# Maximum atomic spin moment and density of crystals with the Heusler structure

Listed below are 11 crystals with the Heusler structure together with their maximum atomic spin moment and density. These quantities were computed at the r2SCAN level, and the unnamed code was used for all calculations.

<table>
<tr><th>crystal</th><th>max. spin moment of an atom (μB)</th><th>density (g/cm³)</th></tr>
<tr><td>TmInAg2</td><td>1.55</td><td>9.88</td></tr>
<tr><td>VRuGe2</td><td>2.20</td><td>8.68</td></tr>
<tr><td>MnFe2Si</td><td>2.79</td><td>7.58</td></tr>
<tr><td>ErYCu2</td><td>2.87</td><td>7.82</td></tr>
<tr><td>AlFeCo2</td><td>2.95</td><td>7.36</td></tr>
<tr><td>GaFeCo2</td><td>2.95</td><td>8.86</td></tr>
<tr><td>InFeCo2</td><td>3.06</td><td>9.14</td></tr>
<tr><td>MnGaRu2</td><td>3.08</td><td>10.26</td></tr>
<tr><td>MnCo2Sb</td><td>3.60</td><td>9.18</td></tr>
<tr><td>MnInNi2</td><td>3.85</td><td>8.71</td></tr>
<tr><td>MnAlCu2</td><td>3.86</td><td>6.73</td></tr>
</table>

The density ranges from 6.73 g/cm³ for MnAlCu2 to 10.26 g/cm³ for MnGaRu2. When the density is compared with the maximum atomic spin moment, no clear pattern emerges.

A mean density of 9.24 g/cm³ is obtained for the 3 crystals that contain indium, and one of 8.31 g/cm³ for the remaining crystals. A similar maximum atomic spin moment does not imply a similar density, as shown by MnInNi2 (3.85 μB, 8.71 g/cm³) and MnAlCu2 (3.86 μB, 6.73 g/cm³). A steady increase of the density is observed down the group in the series AlFeCo2 7.36 g/cm³, GaFeCo2 8.86 g/cm³, InFeCo2 9.14 g/cm³.